Set out below are the substitution energy and change in volume per atom of 9 point defects in crystals that contain hafnium. Every value was calculated with MACE, using MACE-MPA-0.

<table>
<tr><th>crystal</th><th>crystal structure</th><th>defect</th><th>substitution energy (eV)</th><th>change in volume (%)</th></tr>
<tr><td>Hf3Si3N8</td><td>C2</td><td>In-doped, cell of 28 atoms</td><td>1.5</td><td>4.7</td></tr>
<tr><td>Y4HfN5</td><td>I4/m</td><td>B-doped, cell of 30 atoms</td><td>4.0</td><td>1.6</td></tr>
<tr><td>Zr2HfCN2</td><td>P-3m1</td><td>B-doped, cell of 24 atoms</td><td>0.9</td><td>1.1</td></tr>
<tr><td>HfTiS4</td><td>Pc</td><td>P-doped, cell of 24 atoms</td><td>1.5</td><td>0.3</td></tr>
<tr><td>Hf3TiN4</td><td>C2/m</td><td>C-doped, cell of 48 atoms</td><td>1.3</td><td>0.1</td></tr>
<tr><td>Zr2Hf2CN3</td><td>R3m</td><td>O-doped, cell of 32 atoms</td><td>-1.4</td><td>0.1</td></tr>
<tr><td>Hf4TiC5</td><td>R-3m</td><td>Nb-doped, cell of 30 atoms</td><td>0.8</td><td>-0.7</td></tr>
<tr><td>Hf2S</td><td>P6_3/mmc</td><td>C-doped, cell of 24 atoms</td><td>2.6</td><td>-2.1</td></tr>
<tr><td>HfSiC2</td><td>R3m</td><td>B-doped, cell of 28 atoms</td><td>1.8</td><td>-3.4</td></tr>
</table>

The change in volume per atom does not appear to follow the substitution energy in any consistent way here. Each defect is treated as neutral, with its energy referred to the pure elements as the source or sink of atoms.